**Results for crystals that contain silver: density and mean nearest-neighbour distance**

Calculated values of density and mean nearest-neighbour distance are given below for 15 crystals that contain silver. All were obtained with WC in GPAW 26.7.0.

```
crystal          structure  density (g/cm³)  mean nearest-neighbour distance (Å)
Ag2O                 Pn-3m             7.37                                 2.04
AgAu                P4/mmm            14.87                                 2.87
AgSn             NiAs type             8.35                                 2.81
CsAgF3              I4/mcm             5.73                                 2.31
AgAu3           Cu3Au type            16.86                                 2.90
TiCu4Ag              F-43m             8.65                                 2.54
Nb3Ag                Fm-3m             9.21                                 2.83
In4Ni3Ag             Im-3m             9.62                                 2.75
CoAgO2                R-3m             7.89                                 2.08
LaAgO3    cubic perovskite             7.43                                 2.19
GaAg             CsCl type             8.68                                 2.80
NbAg3                Fm-3m            10.24                                 2.80
Li2AgSb               Cmcm             5.04                                 2.76
Ag4TeSe5              I4/m             7.55                                 2.72
AgGaS2                 R3m             5.36                                 2.42
```

Crystals with a larger mean nearest-neighbour distance tend to have a higher density as well, though not without exceptions. An exception is seen for Li2AgSb and CoAgO2: Li2AgSb has the larger mean nearest-neighbour distance of the two (2.76 Å against 2.08 Å), yet its density is lower (5.04 g/cm³ against 7.89 g/cm³). The mean nearest-neighbour distance is largest for AgAu3, with 2.90 Å, and smallest for Ag2O, with 2.04 Å.